### Values of effective hole mass, band gap and effective electron mass in a set of crystals of space group P3m1 that contain sulfur

All entries in the table come from PBEsol+D3(BJ) calculations in GPAW and give the effective hole mass, band gap and effective electron mass of 6 crystals of space group P3m1 that contain sulfur. Crystal structures were taken from earlier r2SCAN relaxations.

```
crystal	hole mass (mₑ)	band gap (eV)	electron mass (mₑ)
ZnCd5Se3S3	0.2	0.568	0.08
ZnCdSeS	0.3	0.682	0.10
BeCd5Se3S3	0.3	0.645	0.10
MgCd5Se3S3	0.3	0.796	0.10
MgZn2CdS4	0.5	1.526	0.17
Cd5PbSe3S3	0.4	0.829	0.20
```

Across the table, a larger band gap and a larger effective hole mass generally occur together.

The calculations say nothing about whether every one of these crystals can be made. Some are purely hypothetical.